## Computed formation energy, minimum optical phonon frequency and density of selected crystals that contain tin

For 8 crystals that contain tin, the formation energy, minimum optical phonon frequency and density were calculated with the unnamed plane-wave code at the PBEsol level. The results are given in the table. Unlike the other quantities, the mean atomic mass follows from the composition alone and was not obtained from the calculations.

```json
[
  {"crystal": "Si4SnC5 (I-4m2)", "formation energy (eV/atom)": 0.003, "mean atomic mass (u)": 29.11, "min. optical phonon at Γ (cm⁻¹)": 139.0, "density (g/cm³)": 4.27},
  {"crystal": "Ca2TiSnO6 (P4/mmm)", "formation energy (eV/atom)": -2.659, "mean atomic mass (u)": 34.27, "min. optical phonon at Γ (cm⁻¹)": -156.8, "density (g/cm³)": 4.67},
  {"crystal": "ZrHfSn2O6 (P4/mmm)", "formation energy (eV/atom)": -2.400, "mean atomic mass (u)": 60.31, "min. optical phonon at Γ (cm⁻¹)": -182.8, "density (g/cm³)": 7.17},
  {"crystal": "Cs4GeSnCl12 (R-3m)", "formation energy (eV/atom)": -1.560, "mean atomic mass (u)": 63.80, "min. optical phonon at Γ (cm⁻¹)": 26.6, "density (g/cm³)": 3.50},
  {"crystal": "Ni3Sn (Fm-3m)", "formation energy (eV/atom)": -0.167, "mean atomic mass (u)": 73.70, "min. optical phonon at Γ (cm⁻¹)": 165.5, "density (g/cm³)": 9.80},
  {"crystal": "Si3Ge9Sn4 (P3m1)", "formation energy (eV/atom)": 0.093, "mean atomic mass (u)": 75.80, "min. optical phonon at Γ (cm⁻¹)": 27.1, "density (g/cm³)": 5.04},
  {"crystal": "GeSnSe2 (R-3m)", "formation energy (eV/atom)": -0.336, "mean atomic mass (u)": 87.32, "min. optical phonon at Γ (cm⁻¹)": -42.0, "density (g/cm³)": 6.08},
  {"crystal": "NiPd2Sn (Heusler)", "formation energy (eV/atom)": -0.349, "mean atomic mass (u)": 97.56, "min. optical phonon at Γ (cm⁻¹)": 133.5, "density (g/cm³)": 10.96}
]
```

A tendency is observed for the minimum optical phonon frequency to be higher where the formation energy is higher. Not every pair fits. For Si3Ge9Sn4 the formation energy is 0.093 eV/atom and the minimum optical phonon frequency is 27.1 cm⁻¹. For Ni3Sn they are -0.167 eV/atom and 165.5 cm⁻¹. The minimum optical phonon frequency of Si3Ge9Sn4 is lower, although its formation energy is higher. Negative entries in the phonon frequency table denote imaginary frequencies. Their presence indicates that the structure is unstable in the form considered. The possibility of making all of these crystals is not shown by these calculations, and some of the crystals exist only on paper.